For 6 crystals of three elements, the volume per atom, shear modulus and band gap were calculated with PBE+rVV10L, using VASP, and are collected in the table below.

\begin{tabular}{lrrrr}
\hline
crystal & structure & volume per atom (Å³) & shear modulus (GPa) & band gap (eV) \\
\hline
Sc3GaC & Pm-3m & 17.9 & 88.0 & 0.000 \\
SiCO4 & F-43m & 13.5 & 68.9 & 5.570 \\
Ga2AsP & P-4m2 & 21.9 & 45.8 & 0.881 \\
Sc3GaSi & Pm-3m & 24.3 & 40.2 & 0.000 \\
Sc3GaGe & Pm-3m & 25.0 & 37.8 & 0.000 \\
Zn2TeSe & P3m1 & 26.1 & 23.1 & 0.426 \\
\hline
\end{tabular}

- No crystal in the table has a shear modulus above that of Sc3GaC, which is 88.0 GPa, and none has one below that of Zn2TeSe, which is 23.1 GPa.
- Crystals with a higher shear modulus tend to have a smaller volume per atom, though not without exception.
- The trend does not hold for Sc3GaC and SiCO4. Although Sc3GaC has the higher shear modulus, 88.0 GPa compared with 68.9 GPa, its volume per atom of 17.9 Å³ is larger than that of SiCO4, 13.5 Å³.
- The shear modulus drops steadily down the group, as the series Sc3GaC 88.0 GPa, Sc3GaSi 40.2 GPa, Sc3GaGe 37.8 GPa shows.